### Crystals of space group Cm that contain phosphorus, with band gap, density and formation energy

The table lists band gap, density and formation energy for 8 crystals of space group Cm that contain phosphorus. All values were calculated with PBEsol in the unnamed code. Band gaps from PBEsol are usually underestimated relative to measurement.

```
crystal        band gap (eV)  density (g/cm³)  formation energy (eV/atom)
Ga2In2BiP3              0.00            5.521                       -0.13
Ga6Sb3As2P              0.00            5.339                       -0.18
Ga2In2SbP3              0.00            4.920                       -0.19
Sn2P2IBr                0.35            4.894                       -0.14
Ga2In2AsP3              0.59            4.793                       -0.27
SnPBr                   0.31            4.610                       -0.20
Al5In2Sb4AsP2           0.49            4.383                       -0.20
AlGa2InAsP3             1.23            4.235                       -0.36
```

At 5.521 g/cm³, the density of Ga2In2BiP3 is the highest in the table. The lowest is that of AlGa2InAsP3, at 4.235 g/cm³. Where the band gap is larger, the density is usually lower. The trend is not followed by Sn2P2IBr and SnPBr. The band gap of Sn2P2IBr is larger (0.35 eV, against 0.31 eV for SnPBr), while the density of Sn2P2IBr, at 4.894 g/cm³, is higher than the 4.610 g/cm³ of SnPBr.